**Crystals with the fcc structure compared by density and volume per atom**

I calculated the density and volume per atom for 12 crystals with the fcc structure with PBE+SOC, using the unnamed plane-wave code, and put the results in the table below.

```
crystal  density (g/cm³)  volume per atom (Å³)
Pb                  10.7                  32.1
Ni                   8.9                  10.9
Ru                  12.1                  13.8
Ta                  16.0                  18.8
Sb                   7.3                  27.6
Zn                   7.2                  15.1
Au                  18.4                  17.8
Lu                  10.1                  28.7
Bi                  10.6                  32.9
Al                   2.7                  16.5
Pd                  11.5                  15.3
V                    6.1                  13.9
```

The highest density here belongs to Au, at 18.4 g/cm³. The lowest density belongs to Al, at 2.7 g/cm³. Comparing the volume per atom with the density across the table, there is no clear pattern. The relation behind all this is simple. Density equals mean atomic mass over volume per atom, and with u and Å³ the conversion factor to g/cm³ is 1.6605.